### Table of minimum optical phonon frequency and Debye temperature for crystals of space group Immm that contain oxygen

Scope: 6 crystals of space group Immm that contain oxygen. Quantities: minimum optical phonon frequency and Debye temperature. Method: PBEsol, run in Quantum ESPRESSO.

| crystal | min. optical phonon at Γ (cm⁻¹) | elastic Debye temperature (K) |
|---|---|---|
| NaO | 189.14 | 450.31 |
| Si3GeO8 | 199.11 | 1013.45 |
| K2PdO2 | 99.49 | 245.64 |
| Li2PdO2 | 218.13 | 470.09 |
| SiGe3O8 | 164.72 | 799.00 |
| RbO | 90.67 | 200.36 |

As a rule, the minimum optical phonon frequency is higher for the crystals whose Debye temperature is higher. Si3GeO8 departs from the tendency relative to Li2PdO2: a higher Debye temperature (1013.45 K against 470.09 K) with a lower minimum optical phonon frequency (199.11 cm⁻¹ against 218.13 cm⁻¹). Si3GeO8 has the highest Debye temperature in the table, 1013.45 K, and RbO the lowest, 200.36 K.